## Point defects in crystals that contain sulfur, calculated maximum shift of a host atom and outward shift of the neighbours

The table lists maximum shift of a host atom and outward shift of the neighbours for 10 point defects in crystals that contain sulfur, calculated with MACE-MPA-0 in MACE 0.3.16.

```
crystal,crystal structure,defect,max. shift of a host atom (Å),mean outward shift of neighbours (Å)
Ce2ZrS6,P-3m1,"Ce-on-Zr antisite, cell of 36 atoms",0.1,0.10
B6SeC3S2,–,"S-on-B antisite (3-fold site), sheet, cell of 36 atoms",0.1,0.09
FeS2,Pa-3,"Fe-on-S antisite, cell of 24 atoms",0.1,0.07
Pb5TeS4,R-3m,"S-on-Pb antisite (site 2 of 3), cell of 30 atoms",0.5,-0.02
CoCu2SnS4,I-42m,"Co-on-Cu antisite, cell of 32 atoms",0.1,-0.07
Cu2ZnSnS4,I-4,"Zn-on-Sn antisite, cell of 32 atoms",0.1,-0.10
Zn5Cd3Se4S4,Cm,"Zn-on-Cd antisite (site 1 of 3), cell of 32 atoms",0.2,-0.14
Zn3Cd3SeS5,P3m1,"Zn-on-Cd antisite (site 3 of 3), cell of 36 atoms",0.2,-0.16
MgZn3S4,P3m1,"S vacancy (site 1 of 4), cell of 31 atoms",0.7,-0.19
Cd2SeS,P3m1,"Se vacancy (site 1 of 2), cell of 31 atoms",0.6,-0.24
```

The outward shift of the neighbours is largest for the Ce-on-Zr antisite in Ce2ZrS6 (0.10 Å) and smallest for the Se vacancy in Cd2SeS (-0.24 Å). In most cases a crystal with a larger outward shift of the neighbours has a smaller maximum shift of a host atom. The trend does not hold for the S-on-Pb antisite in Pb5TeS4 and the Zn-on-Sn antisite in Cu2ZnSnS4. The S-on-Pb antisite in Pb5TeS4 has the larger outward shift of the neighbours, -0.02 Å against -0.10 Å, but its maximum shift of a host atom is larger, 0.5 Å against 0.1 Å. Averaged over the 3 crystals that contain cadmium, the outward shift of the neighbours is -0.18 Å. Over the others it is -0.02 Å.